The table lists maximum atomic spin moment, change in volume per atom, distance to the site's neighbours and density of states near the Fermi level for 7 point defects in crystals that contain hydrogen, calculated with PBEsol in VASP.

\begin{tabular}{lrrrrrr}
\hline
crystal & crystal structure & defect & max. spin moment of an atom (μB) & change in volume (\%) & mean distance to neighbours (Å) & DOS within 0.4 eV of the Fermi level (states/eV per atom) \\
\hline
MnInH3 & R3m & 25\% Fe & 1.0 & -0.518 & 1.6968 & 0.4 \\
ZrCoH3 & Cmcm & 25\% Ni & 0.4 & 0.403 & 1.7262 & 0.4 \\
FeHO2 & Pnma & 6.25\% N & 1.1 & 0.205 & 1.7312 & 0.5 \\
TiH2 & fluorite & Fe-doped, cell of 24 atoms & 0.7 & -3.624 & 1.7641 & 0.4 \\
TiH & rock salt & Fe-doped, cell of 32 atoms & 1.5 & -2.529 & 1.9827 & 0.8 \\
GdH2 & fluorite & 25\% Lu & 6.8 & -3.784 & 2.1729 & 0.3 \\
AlFe3H & Pm-3m & 25\% Cd & 2.1 & 2.964 & 2.6411 & 0.7 \\
\hline
\end{tabular}

The largest maximum atomic spin moment belongs to GdH2 with 25% Lu, at 6.8 μB. The smallest maximum atomic spin moment belongs to ZrCoH3 with 25% Ni, at 0.4 μB. Maximum atomic spin moment and distance to the site's neighbours tend to rise together. The trend does not hold for MnInH3 with 25% Fe and ZrCoH3 with 25% Ni. MnInH3 with 25% Fe has the larger maximum atomic spin moment, 1.0 μB against 0.4 μB, but its distance to the site's neighbours is smaller, 1.6968 Å against 1.7262 Å.